The table lists the calculated elastic constant C12, longitudinal speed of sound and mean nearest-neighbour distance of 12 crystals of four elements, obtained with MACE-MPA-0 in MACE.

```
crystal      structure  C12 (GPa)  longitudinal speed of sound (km/s)  mean nearest-neighbour distance (Å)
ScAl3Cu2O8        R-3m     113.91                                 7.6                                 1.96
LaYGa2O6        P4/mmm     128.38                                 6.9                                 2.10
ZnGeSn2O6           R3     136.17                                 5.6                                 2.11
HfTiVN3           P3m1     148.18                                 6.9                                 2.13
NaZr2BiO6           R3      88.64                                 5.6                                 2.14
HfTa2WC4           R3m     218.50                                 6.6                                 2.23
Mg2BeSeS2         P3m1      44.89                                 5.4                                 2.33
BeAg2SnSe4         I-4      42.12                                 3.6                                 2.40
TaNbCo8Mo2        P3m1     159.88                                 5.7                                 2.47
Mg2Zn2TeSe3        R3m      31.45                                 4.1                                 2.57
LaFePtSi2        I-4m2      58.62                                 4.9                                 2.57
TiAlNiAg          P4mm      94.35                                 5.3                                 2.60
```

- As a tendency, a lower longitudinal speed of sound is found together with a larger mean nearest-neighbour distance.
- One exception is TiAlNiAg, whose mean nearest-neighbour distance (2.60 Å) is larger than that of BeAg2SnSe4 (2.40 Å) while its longitudinal speed of sound (5.3 km/s) is higher than that of BeAg2SnSe4 (3.6 km/s).
- TiAlNiAg has the largest mean nearest-neighbour distance in the table (2.60 Å), and ScAl3Cu2O8 has the smallest mean nearest-neighbour distance (1.96 Å).